This table holds defect formation energy, outward shift of the neighbours and maximum shift of a host atom for 7 point defects in crystals that contain cadmium, all calculated in the unnamed plane-wave code at the r2SCAN level.

```
crystal    crystal structure                                               defect  defect formation energy (eV)  mean outward shift of neighbours (Å)  max. shift of a host atom (Å)
CdPbTe2                 R-3m                         Cd vacancy, cell of 27 atoms                         1.542                                  0.08                           0.10
Cr2CdS4               spinel                  Cr-on-Cd antisite, cell of 28 atoms                         0.371                                 −0.11                           0.13
ZnCdTe2                  R3m                         Cd vacancy, cell of 27 atoms                         2.632                                 −0.28                           0.32
CsCd4As3                R-3m           Cd vacancy (4-fold site), cell of 31 atoms                         1.316                                  0.03                           0.35
Cd3SeS2                 P3m1            S vacancy (site 1 of 2), cell of 53 atoms                         3.258                                 −0.30                           0.82
Zn5CdTe6                  Cm           Te vacancy (site 5 of 6), cell of 23 atoms                         2.997                                 −0.12                           1.11
MgZnCd2S4                 Pm  S vacancy (next to 3 Cd and 1 Mg), cell of 31 atoms                         2.638                                 −0.14                           1.14
```

In most pairs of crystals, the one with the higher defect formation energy has the smaller outward shift of the neighbours. The Cd vacancy in CdPbTe2 and the Cr-on-Cd antisite in Cr2CdS4 go against this tendency. The Cd vacancy in CdPbTe2 has the higher defect formation energy (1.542 eV against 0.371 eV), yet its outward shift of the neighbours is larger: 0.08 Å against −0.11 Å. The S vacancy in Cd3SeS2 has the highest defect formation energy, 3.258 eV. The Cr-on-Cd antisite in Cr2CdS4 has the lowest, 0.371 eV. Averaged over the 3 crystals that contain zinc, defect formation energy is 2.756 eV. Over the remaining crystals it is 1.622 eV. All defects are neutral. Their energies refer to atoms exchanged with the pure elements.